**Effective electron masses across crystals of space group P3m1**

Listed are 13 crystals of space group P3m1 with their effective electron masses, as calculated with r2SCAN in VASP 6.6.1. The calculations use structures relaxed with PBEsol. Mean atomic masses are taken from the formulas, not from the calculations.

| crystal | mean atomic mass (u) | electron mass (mₑ) |
|---|---|---|
| Y3ScO6 | 40.8 | 1.2 |
| GdScO3 | 50.0 | 1.0 |
| TiSiC2 | 25.0 | 0.7 |
| HfSiC2 | 57.6 | 0.6 |
| TiSi3C4 | 22.5 | 0.5 |
| HfSi3C4 | 38.8 | 0.4 |
| Cs3BiSbBr9 | 103.5 | 0.4 |
| ZrSi3C4 | 27.9 | 0.3 |
| Mg2SbCl | 51.5 | 0.3 |
| YAlN2 | 36.0 | 0.3 |
| ZnSiN2 | 30.4 | 0.3 |
| InAlN2 | 42.5 | 0.2 |
| Mg8Hg4TeSe4S7 | 69.4 | 0.1 |

Of the crystals listed, Y3ScO6 has the largest effective electron mass (1.2 mₑ) and Mg8Hg4TeSe4S7 the smallest effective electron mass (0.1 mₑ). There is no evident relation between the mean atomic mass and the effective electron mass among the crystals listed.

The series TiSi3C4 0.5 mₑ, ZrSi3C4 0.3 mₑ, HfSi3C4 0.4 mₑ varies one element down a group, and the effective electron mass rises at some steps and falls at others. The mean effective electron mass is 0.3 mₑ for the 3 crystals that contain nitrogen and 0.6 mₑ for the remainder.